The table below lists the density of states at the Fermi level and lattice parameter a of 7 crystals of space group Pm-3m, calculated with PBE in CP2K. The mean atomic mass in the table was taken from the formula, not calculated.

| crystal | DOS at the Fermi level (states/eV per atom) | a (Å) | mean atomic mass (u) |
|---|---|---|---|
| Hf3NbC4 | 0.206 | 4.60 | 84.6 |
| Sc3TlN | 0.477 | 4.47 | 70.7 |
| Sc3InN | 0.485 | 4.47 | 52.7 |
| Ta3NbC4 | 0.343 | 4.46 | 85.5 |
| YB6 | 0.119 | 4.10 | 22.0 |
| Bi | 0.581 | 3.28 | 209.0 |
| Sb | 0.499 | 3.13 | 121.8 |

Crystals with a higher density of states at the Fermi level mostly had a higher mean atomic mass as well, though not in every case. Sc3InN and Hf3NbC4 went against the tendency. The density of states at the Fermi level was higher for Sc3InN (0.485 states/eV per atom) than for Hf3NbC4 (0.206 states/eV per atom), while the mean atomic mass of Sc3InN (52.7 u) was lower than that of Hf3NbC4 (84.6 u). At the top of the range for density of states at the Fermi level was Bi with 0.581 states/eV per atom. At the bottom was YB6 with 0.119 states/eV per atom.